Values of Debye temperatures were calculated for 8 crystals that contain magnesium using PET-OMat-S in UPET 0.3.1 and are tabulated here. The column for mean atomic mass is derived from the formula of each crystal and involves no calculation.

```
crystal        structure  mean atomic mass (u)  elastic Debye temperature (K)
Na3YMgSe4          P-43m                 55.34                          161.2
Mg3ZnCd2Te6           Cm                 94.06                          176.0
Mg2HgTe2S           P3m1                 89.41                          184.3
Mg6AuSb             Amm2                 58.07                          219.5
MgCdC2S6             R-3                 35.31                          302.4
Mg3Zn2BeCd2S8       Cmm2                 43.37                          326.1
Mg2Mn2N           P4/mmm                 34.50                          465.3
Mg2Mn6CN          P4/mmm                 40.43                          472.4
```

- Across the table, Mg2Mn6CN is at the top end of the Debye temperature range with 472.4 K, and Na3YMgSe4 is at the bottom end with 161.2 K.
- There is an inverse tendency: where the Debye temperature is higher, the mean atomic mass is usually lower.
- The tendency does not hold for Mg2HgTe2S and Na3YMgSe4. Although Mg2HgTe2S has a higher Debye temperature (184.3 K against 161.2 K), its mean atomic mass is higher (89.41 u against 55.34 u).